Young's modulus, minimum direct gap and Poisson's ratio for crystals of four elements

For 6 crystals of four elements, the Young's modulus, minimum direct gap and Poisson's ratio below were calculated with LDA using CP2K.

| crystal | Young's modulus (GPa) | minimum direct gap (eV) | Poisson's ratio |
|---|---|---|---|
| Al2Ga2Sb3As (R3m) | 89 | 0.4 | 0.25 |
| Al4SbAsP2 (P-42m) | 107 | 0.5 | 0.26 |
| RbKSn2O3 (R-3m) | 56 | 0.8 | 0.25 |
| InBPN (P-6m2) | 74 | 0.8 | 0.33 |
| YInAg2Se4 (I-4) | 21 | 0.9 | 0.44 |
| Ga4TeSeS2 (Pm) | 28 | 1.5 | 0.33 |

The largest minimum direct gap belongs to Ga4TeSeS2 (1.5 eV), the smallest minimum direct gap to Al2Ga2Sb3As (0.4 eV). Minimum direct gap and Young's modulus tend to run opposite ways: a larger minimum direct gap mostly means a lower Young's modulus. Against this, Al4SbAsP2 has a larger minimum direct gap than Al2Ga2Sb3As (0.5 eV against 0.4 eV) but a higher Young's modulus (107 GPa against 89 GPa). Such calculations leave open whether all of these crystals can be made, and some have never existed beyond paper.